## Films that contain silicon, with calculated band gap and ionisation energy

Below are 9 films that contain silicon. For each, the table gives band gap and ionisation energy as calculated with PBE in GPAW 26.7.0.

\begin{tabular}{lrrrr}
\hline
crystal & crystal structure & film & band gap (eV) & ionisation energy (eV) \\
\hline
Si2Ge3Sn(100) & I-4m2 & 8.2 Å, H-capped & 0.9 & 4.412 \\
SiGe(001) & Pnma & 6.8 Å, H-capped & 0.9 & 4.557 \\
SiC(110) & zinc blende & 9.2 Å, H-capped & 2.1 & 5.016 \\
Si6SnC(11-20) & R3m & 3.8 Å & 0.2 & 4.670 \\
GeSiC2(110) & I-42d & 6.4 Å, H-capped & 2.6 & 4.904 \\
Si4Ge(100) & C2/m & 5.6 Å, H-capped & 1.8 & 5.130 \\
Si4GeSn(100) & Imm2 & 6.0 Å, H-capped & 1.1 & 4.588 \\
Si5Ge(100) & I-4m2 & 5.9 Å, H-capped & 1.5 & 4.829 \\
Si3Sn(11-20) & R3m & 4.1 Å, H-capped & 2.0 & 5.091 \\
\hline
\end{tabular}

Band gap ranges from 0.2 eV for Si6SnC(11-20) to 2.6 eV for GeSiC2(110). The band gap follows the ionisation energy in most cases. A higher ionisation energy tends to mean a larger band gap. Compare Si4Ge(100) with GeSiC2(110). Si4Ge(100) has the higher ionisation energy (5.130 eV against 4.904 eV), but its band gap is smaller (1.8 eV against 2.6 eV).